Films that contain scandium: calculated ionisation energy and minimum direct gap

We begin with a table of 11 films that contain scandium. It shows the ionisation energy and minimum direct gap of each crystal, calculated in VASP with r2SCAN.

```
crystal          crystal structure    film  ionisation energy (eV)  minimum direct gap (eV)
ScInN2(010)                   C2/m   8.1 Å                    4.25                     0.18
Sc2GeTe3Se(010)               Imm2  14.5 Å                    4.63                     0.58
Sc2GeTe4(100)                I-4m2   8.7 Å                    4.85                     0.73
Sc4AlInN6(010)                C2/m  14.0 Å                    3.50                     0.92
Sc3Al2N5(100)                 C2/m  17.6 Å                    4.10                     1.23
YSc2In2N5(010)                Imm2   9.2 Å                    4.02                     1.40
ScAl3N4(11-20)                P3m1   8.0 Å                    5.08                     2.95
ScTlS2(11-20)             P6_3/mmc   3.7 Å                    6.03                     2.97
MgSc2GeO6(010)              P2_1/c  10.6 Å                    6.66                     3.59
LiScO2(001)               P4_12_12   9.9 Å                    5.23                     3.96
Sc2O3(100)                    C2/m  11.3 Å                    6.80                     4.27
```

Among these crystals, the minimum direct gap is largest for Sc2O3(100) and smallest for ScInN2(010), with values of 4.27 eV and 0.18 eV respectively. In most cases, a crystal whose minimum direct gap is larger also has an ionisation energy that is higher. The tendency does not hold for every pair. Compare Sc4AlInN6(010) and ScInN2(010): Sc4AlInN6(010) has the larger minimum direct gap (0.92 eV against 0.18 eV), while its ionisation energy is lower (3.50 eV against 4.25 eV). The 3 crystals that contain oxygen have a mean minimum direct gap of 3.94 eV, while the others have a mean of 1.37 eV.